### Exercise on crystals that contain boron: mean nearest-neighbour distance, estimated Vickers hardness and maximum zone-centre phonon frequency without LO shift

For this exercise we calculated the mean nearest-neighbour distance, estimated Vickers hardness and maximum zone-centre phonon frequency without LO shift of 8 crystals that contain boron with PET-OMat-S, using UPET 0.3.1, and collected the results in the table.

```
crystal             mean nearest-neighbour distance (Å)  estimated Vickers hardness (GPa)  max. phonon at Γ, no LO shift (cm⁻¹)
AlInB2Sb4 (Cm)                                     2.43                               4.3                                   512
AlIn4BAs5P (Cm)                                    2.43                               4.6                                   512
B4SbAsP2 (R3m)                                     2.02                              16.9                                   771
B6Sb5P (P3m1)                                      2.20                              12.8                                   724
In4B4Sb5As3 (Pmm2)                                 2.39                               2.8                                   499
Al2B3As5 (R3m)                                     2.18                               8.6                                   664
In4BSb5 (Cm)                                       2.65                               3.4                                   508
Ga6BSb4As3 (R3m)                                   2.48                               5.1                                   574
```

The maximum zone-centre phonon frequency without LO shift is highest for B4SbAsP2, at 771 cm⁻¹, and lowest for In4B4Sb5As3, at 499 cm⁻¹. In most cases, the crystal with the higher estimated Vickers hardness also has the higher maximum zone-centre phonon frequency without LO shift. Split the table into the 4 crystals that contain indium and the rest. The mean maximum zone-centre phonon frequency without LO shift is 508 cm⁻¹ in the first group and 683 cm⁻¹ in the second.